Data brief: mean nearest-neighbour distance, band gap and formation energy of crystals of space group R3m

The table lists mean nearest-neighbour distance, band gap and formation energy for 8 crystals of space group R3m. All values were calculated with SCAN in VASP.

```
crystal  mean nearest-neighbour distance (Å)  band gap (eV)  formation energy (eV/atom)
Ge2TeSe                                 2.75           0.59                      -0.108
InBN2                                   1.70           1.13                       0.028
ScGaO3                                  2.02           2.64                      -2.707
B5SbAs4                                 2.08           0.81                       0.043
ScBN2                                   1.70           2.86                      -0.830
SiSn2C5                                 1.78           0.00                       1.137
BiSb6As                                 2.85           0.00                       0.028
AlBN2                                   1.64           3.75                      -1.164
```

BiSb6As has the largest mean nearest-neighbour distance in the table: 2.85 Å. AlBN2 has the smallest: 1.64 Å. The trend is negative. A larger band gap usually comes with a smaller mean nearest-neighbour distance. B5SbAs4 and SiSn2C5 form an exception. B5SbAs4 has a larger band gap (0.81 eV against 0.00 eV). Its mean nearest-neighbour distance is larger all the same (2.08 Å against 1.78 Å).